Here are 11 point defects in crystals that contain scandium with their outward shift of the neighbours, defect formation energy and maximum shift of a host atom. These values come from PET-OMat-S calculations run in UPET.

```
crystal    crystal structure                                                                  defect  mean outward shift of neighbours (Å)  defect formation energy (eV)  max. shift of a host atom (Å)
YSc2Al2N5               C2/m                                            Sc vacancy, cell of 29 atoms                                  0.14                          8.38                           0.24
YScInN3                 I4mm                                            Sc vacancy, cell of 29 atoms                                  0.24                          8.13                           0.38
ScInO3                   R32                                            In vacancy, cell of 39 atoms                                  0.23                          7.74                           0.33
Sc3AlN4                 Pmmm  Al vacancy, +0.75% biaxial strain in the (100) plane, cell of 31 atoms                                  0.18                          6.85                           0.25
Sc5PN4                  R-3m                              Sc vacancy (site 3 of 3), cell of 29 atoms                                  0.16                          6.04                           0.17
ScN              zinc blende                                            Sc vacancy, cell of 31 atoms                                  0.33                          5.91                           0.33
ScTiN2                  Pmmn                     N vacancy (next to 4 Sc and 2 Ti), cell of 31 atoms                                  0.07                          3.40                           0.11
Y3Sc5N8                 Pmm2                               N vacancy (site 4 of 6), cell of 31 atoms                                  0.11                          3.34                           0.13
ScGaInAs3               P3m1                                            In vacancy, cell of 23 atoms                                 -0.13                          3.33                           0.27
ScAlSb2                  R3m             Al-on-Sb antisite (next to 3 Al and 1 Sc), cell of 28 atoms                                 -0.14                          2.33                           0.52
ScNbInC                P-6m2                    In vacancy (next to 6 In and 6 Sc), cell of 31 atoms                                  0.00                          1.59                           0.03
```

If you sort by defect formation energy, the Sc vacancy in YSc2Al2N5 comes out on top with 8.38 eV and the In vacancy in ScNbInC at the bottom with 1.59 eV. Looking down the columns, crystals with a larger outward shift of the neighbours usually also show a higher defect formation energy.

The Sc vacancy in ScN and the Sc vacancy in YSc2Al2N5 go against the trend. The outward shift of the neighbours is larger for the Sc vacancy in ScN (0.33 Å versus 0.14 Å), but the defect formation energy of the Sc vacancy in ScN (5.91 eV) is lower than that of the Sc vacancy in YSc2Al2N5 (8.38 eV). The 7 crystals that contain nitrogen have a mean defect formation energy of 6.01 eV, and the rest have a mean of 3.75 eV. Note on conventions: neutral defects only, and energies relative to the pure elements as the source or sink of atoms.